Below are 8 point defects in crystals that contain hydrogen. For each one the table gives the gap between filled and empty levels, distance to the site's neighbours and change in volume per atom, as calculated with r2SCAN in VASP.

| crystal | crystal structure | defect | gap between filled and empty levels (eV) | mean distance to neighbours (Å) | change in volume (%) |
|---|---|---|---|---|---|
| RbKH2 | P4/mmm | Cs-doped, cell of 32 atoms | 3.04 | 3.103 | 2.3 |
| KMgH3 | cubic perovskite | Rb-doped, cell of 40 atoms | 3.14 | 2.855 | 1.1 |
| SrGaSnH | P3m1 | Bi-doped, cell of 36 atoms | 0.00 | 2.786 | 1.0 |
| CdHClO | P6_3mc | Br-doped, cell of 32 atoms | 2.82 | 2.767 | 1.2 |
| BaGaGeH | Cm | 25% La, +4.5% biaxial strain in the (11-20) plane | 0.00 | 2.411 | -1.3 |
| Zn2PHO5 | P-1 | 12.5% Sb | 1.34 | 2.390 | 5.4 |
| NaH | rock salt | Mg-doped, cell of 32 atoms | 0.00 | 2.091 | 0.0 |
| LiH | rock salt | 3.7% Ni | 0.00 | 1.803 | -1.4 |

In most cases, the crystals with a larger gap between filled and empty levels also show a larger change in volume per atom. Exceptions exist. Take Rb-doped KMgH3: its gap between filled and empty levels, 3.14 eV, is larger than that of Zn2PHO5 with 12.5% Sb, 1.34 eV. Yet its change in volume per atom, 1.1 %, is smaller than that of Zn2PHO5 with 12.5% Sb, 5.4 %.